This entry collects the mean nearest-neighbour distance, electron affinity and layer spacing of 10 sheets that contain oxygen. The values are results of r2SCAN+D3(BJ) calculations performed with VASP 6.6.1.

| crystal | form | mean nearest-neighbour distance (Å) | electron affinity (eV) | layer spacing (Å) |
|---|---|---|---|---|
| Ge2CO2 | 5 layers | 1.830 | 5.7 | 6.07 |
| ZrMo2O8 | 2 layers | 1.783 | 5.6 | 6.02 |
| VClO | 2 layers | 2.098 | 5.5 | 7.92 |
| BiIO | 3 layers | 2.686 | 4.7 | 9.26 |
| NbI2O | 3 layers | 2.333 | 4.4 | 7.44 |
| Tl2O | 3 layers | 2.533 | 3.9 | 6.44 |
| Sb2S2O | 2 layers | 2.280 | 3.6 | 5.38 |
| LaIO | 2 layers | 2.754 | 3.0 | 9.19 |
| SbAsO4 | 2 layers | 1.746 | 2.8 | 5.37 |
| AlClO | 3 layers | 2.001 | 1.4 | 7.79 |

The values of electron affinity lie between 1.4 eV, found for AlClO, and 5.7 eV, found for Ge2CO2. Comparison of the electron affinity with the mean nearest-neighbour distance reveals no consistent tendency in either direction.